## Table of volume per atom and shear modulus for crystals of space group P-4m2

For 17 crystals of space group P-4m2, the table gives the volume per atom and shear modulus as calculated with PBE in GPAW.

```
crystal	volume per atom (Å³)	shear modulus (GPa)
AlGaIn2Sb4	32.947	23
B2PN	8.773	210
NaLi2AgSe2	21.546	14
KNa3Se2	29.761	9
AlBAs2	18.544	61
TaSiC2	12.547	62
AlInP2	23.403	38
CdZnS2	22.881	24
InCuTe2	31.122	19
NaLi2AgS2	18.938	15
HgCdTe2	36.293	13
GaInSb2	33.038	22
ZrHfO4	11.384	48
MgMnSe2	25.747	15
Al2SbP	25.139	36
Si3C	14.948	80
Si2GeSn	24.899	44
```

In most cases, a higher shear modulus goes together with a smaller volume per atom. One departure is seen for AlGaIn2Sb4, whose shear modulus of 23 GPa is higher than the 14 GPa of NaLi2AgSe2, while its volume per atom of 32.947 Å³ is larger than the 21.546 Å³ of NaLi2AgSe2. PBE usually gives volumes slightly larger than measured, and so densities slightly too low.